This table holds the maximum atomic spin moment, distance to the site's neighbours and change in volume per atom that I calculated for 14 point defects in crystals that contain oxygen. The calculations were done with r2SCAN in the unnamed code.

| crystal | crystal structure | defect | max. spin moment of an atom (μB) | mean distance to neighbours (Å) | change in volume (%) |
|---|---|---|---|---|---|
| ZrSiO4 | I4_1/a | As-doped, cell of 24 atoms | 0.33 | 2.2481 | 7.567 |
| Y2O3 | P-3m1 | 3.7% As | 0.39 | 2.6682 | 5.061 |
| LaAlO3 | R-3c | 12.5% Ru | 0.65 | 2.0194 | 2.100 |
| Sc2Ge2O7 | C2/m | Bi-doped, cell of 33 atoms | 0.24 | 2.0795 | 2.087 |
| LaSc2RuO6 | R3 | 25% Zr | 0.57 | 2.1132 | 1.732 |
| CdSnO3 | R-3 | Bi-doped, cell of 40 atoms | 0.14 | 2.2251 | 1.562 |
| La2O3 | P6/mmm | N-doped, cell of 30 atoms | 0.75 | 2.5222 | 0.835 |
| In2Si2O7 | Fd-3m | Cd-doped, cell of 44 atoms | 0.10 | 2.1184 | 0.558 |
| Al2O3 | R-3c | Ni-doped, cell of 70 atoms | 2.04 | 1.9807 | 0.446 |
| ZrO2 | P4_2/nmc | Rh-doped, cell of 48 atoms | 0.61 | 1.9834 | 0.189 |
| CaNi4O8 | R-3m | F-doped, cell of 26 atoms | 1.67 | 2.0783 | -0.339 |
| BiFeO3 | R3c | Cr-doped, cell of 30 atoms | 3.92 | 1.9951 | -0.734 |
| SrTiO3 | I4/mcm | Mn-doped, cell of 40 atoms | 2.58 | 1.9107 | -1.065 |
| HfO2 | P4_2/nmc | 25% Fe | 3.20 | 1.8036 | -1.147 |

In most cases I see a larger distance to the site's neighbours go along with a larger change in volume per atom. This does not hold for LaAlO3 with 12.5% Ru and N-doped La2O3. Although LaAlO3 with 12.5% Ru has the larger change in volume per atom (2.100 % against 0.835 %), its distance to the site's neighbours of 2.0194 Å is smaller than that of N-doped La2O3, 2.5222 Å.